Using the unnamed code with PBEsol, the mean nearest-neighbour distance and c-axis Drude plasma energy were calculated for 9 crystals of two elements. The table shows the results.

| crystal | mean nearest-neighbour distance (Å) | c-axis Drude plasma energy (eV) |
|---|---|---|
| NbB2 (I4_1/amd) | 1.992 | 7.95 |
| Ti3N2 (R-3m) | 2.067 | 2.83 |
| Al2Cu (P4/mmm) | 2.489 | 8.88 |
| HfS (NiAs type) | 2.586 | 3.93 |
| CuPd2 (I4/mmm) | 2.606 | 5.62 |
| PtRu5 (R32) | 2.649 | 6.64 |
| AuSn2 (R-3m) | 2.802 | 6.71 |
| TaAu2 (I4/mmm) | 2.809 | 4.25 |
| InAg3 (P-3m1) | 2.884 | 8.24 |

For these crystals, the mean nearest-neighbour distance does not follow the c-axis Drude plasma energy in any clear way. The c-axis Drude plasma energy ranges from 2.83 eV for Ti3N2 to 8.88 eV for Al2Cu.